**Computed maximum atomic spin moment, density and formation energy of selected crystals of space group Pmn2_1**

We calculated the maximum atomic spin moment, density and formation energy of 9 crystals of space group Pmn2_1 with r2SCAN, using VASP 6.6.1. The results are summarized in the table.

| crystal | max. spin moment of an atom (μB) | density (g/cm³) | formation energy (eV/atom) |
|---|---|---|---|
| Fe4Co2SiGe | 2.80 | 8.225 | -0.22 |
| MnCu2GeS4 | 4.32 | 4.180 | -0.61 |
| MnCu2SiS4 | 4.34 | 3.819 | -0.73 |
| NbIr2MoSi2 | 0.80 | 11.987 | -0.75 |
| MnNF | 2.54 | 4.881 | -1.32 |
| CrHO2 | 2.92 | 4.505 | -1.93 |
| VWO5 | 0.93 | 5.791 | -2.40 |
| TaVO4 | 1.92 | 7.308 | -2.92 |
| LaTi2AlO6 | 0.81 | 5.241 | -3.23 |

Among these crystals, MnCu2SiS4 has the largest maximum atomic spin moment (4.34 μB) and NbIr2MoSi2 the smallest (0.80 μB). As a rule, the maximum atomic spin moment is smaller where the density is higher, though the trend is not strict.

The trend does not hold for Fe4Co2SiGe and LaTi2AlO6. Although Fe4Co2SiGe has a higher density (8.225 g/cm³ versus 5.241 g/cm³), its maximum atomic spin moment is larger, at 2.80 μB compared with 0.81 μB. Taking only the 3 crystals that contain manganese, the maximum atomic spin moment averages 3.73 μB. The remaining crystals average 1.70 μB.